## Degree of spin polarisation near the Fermi level, Fermi velocity and maximum atomic spin moment of crystals of three elements

The table below has 9 crystals of three elements in it. The columns are degree of spin polarisation near the Fermi level, Fermi velocity and maximum atomic spin moment. None of it is measured. It all comes from PBEsol runs in Quantum ESPRESSO 7.5. Before these runs, the structures had already been relaxed, using PBE.

```
crystal  structure  degree of spin polarisation (%)  mean Fermi velocity (×10⁵ m/s)  max. spin moment of an atom (μB)
Mn2FeCo      F-43m                               65                             1.7                              2.66
TiFe2Pd       P4mm                               57                             2.5                              2.89
MnPd2Ru       Pmmm                                4                             2.6                              3.67
FeCo2Ni       R-3m                               70                             2.6                              2.47
Co2NiIr       Pmm2                               34                             2.7                              1.93
Co2NiRh       Pmm2                               46                             2.7                              1.93
CoNiPt        I4mm                               67                             3.1                              1.96
Co2NiPt     P4/mmm                               68                             3.1                              1.90
NiAgPt2     P4/mmm                               30                             3.4                              0.71
```

Put the maximum atomic spin moment next to the Fermi velocity. Mostly, when one goes up, the other goes down. Here's an exception. The maximum atomic spin moment of MnPd2Ru, 3.67 μB, is larger than the 2.66 μB of Mn2FeCo. Even so, the Fermi velocity of MnPd2Ru is higher: 2.6 ×10⁵ m/s, where Mn2FeCo has 1.7 ×10⁵ m/s.